### Comparing substitution energy and maximum gap near the Fermi level across zinc-doped crystals

For 14 zinc-doped crystals, we worked out the substitution energy and maximum gap near the Fermi level. The method was r2SCAN, and the program was VASP 6.6.1. The table shows the values.

```json
[
  {"crystal": "In7As6P", "crystal structure": "R3", "defect": "Zn-doped, cell of 28 atoms", "substitution energy (eV)": 0.8, "max. gap near the Fermi level (eV)": 0.3},
  {"crystal": "Ga5InAs6", "crystal structure": "P3m1", "defect": "Zn-doped, cell of 48 atoms", "substitution energy (eV)": 0.6, "max. gap near the Fermi level (eV)": 0.6},
  {"crystal": "Cu2O", "crystal structure": "Pn-3m", "defect": "Zn-doped, cell of 48 atoms", "substitution energy (eV)": 0.4, "max. gap near the Fermi level (eV)": 0.6},
  {"crystal": "Cd2Sn2AsP3", "crystal structure": "C2", "defect": "Zn-doped, cell of 32 atoms", "substitution energy (eV)": -0.2, "max. gap near the Fermi level (eV)": 0.6},
  {"crystal": "In5AgSe4S4", "crystal structure": "P-42m", "defect": "Zn-doped, cell of 28 atoms", "substitution energy (eV)": 0.5, "max. gap near the Fermi level (eV)": 0.7},
  {"crystal": "Mg2Cd4TeSe5", "crystal structure": "P3m1", "defect": "Zn-doped, cell of 48 atoms", "substitution energy (eV)": 1.4, "max. gap near the Fermi level (eV)": 0.7},
  {"crystal": "Sc2Ge2Te4Se", "crystal structure": "Cm", "defect": "Zn-doped, cell of 36 atoms", "substitution energy (eV)": 3.1, "max. gap near the Fermi level (eV)": 0.8},
  {"crystal": "AlGaInAs3", "crystal structure": "Pm", "defect": "Zn-doped, cell of 24 atoms", "substitution energy (eV)": 1.2, "max. gap near the Fermi level (eV)": 0.9},
  {"crystal": "Al2Ga4P5N", "crystal structure": "C2", "defect": "Zn-doped, cell of 36 atoms", "substitution energy (eV)": 1.8, "max. gap near the Fermi level (eV)": 1.1},
  {"crystal": "InS", "crystal structure": "Pnnm", "defect": "Zn-doped, cell of 32 atoms", "substitution energy (eV)": 3.8, "max. gap near the Fermi level (eV)": 1.5},
  {"crystal": "LiAuS", "crystal structure": "Fddd", "defect": "Zn-doped, cell of 24 atoms", "substitution energy (eV)": 3.1, "max. gap near the Fermi level (eV)": 1.7},
  {"crystal": "RbLi2H3", "crystal structure": "P-3m1", "defect": "Zn-doped, cell of 24 atoms", "substitution energy (eV)": 2.1, "max. gap near the Fermi level (eV)": 2.3},
  {"crystal": "In2Si2O7", "crystal structure": "Fd-3m", "defect": "Zn-doped, cell of 44 atoms", "substitution energy (eV)": 1.8, "max. gap near the Fermi level (eV)": 2.7},
  {"crystal": "Li3AlGa2O6", "crystal structure": "C2/m", "defect": "Zn-doped, cell of 48 atoms", "substitution energy (eV)": 5.0, "max. gap near the Fermi level (eV)": 4.6}
]
```

The largest maximum gap near the Fermi level belongs to Zn-doped Li3AlGa2O6, with 4.6 eV. The smallest maximum gap near the Fermi level belongs to Zn-doped In7As6P, with 0.3 eV. In most cases, a larger maximum gap near the Fermi level goes with a higher substitution energy. There may be exceptions. The trend does not hold for Zn-doped In2Si2O7 and Zn-doped Sc2Ge2Te4Se. Zn-doped In2Si2O7 has a maximum gap near the Fermi level of 2.7 eV and Zn-doped Sc2Ge2Te4Se one of 0.8 eV. Still, the substitution energy of Zn-doped In2Si2O7 is lower: 1.8 eV against 3.1 eV. 3 crystals in the table contain lithium. Their mean maximum gap near the Fermi level is 2.9 eV. The other crystals have a mean maximum gap near the Fermi level of 1.0 eV.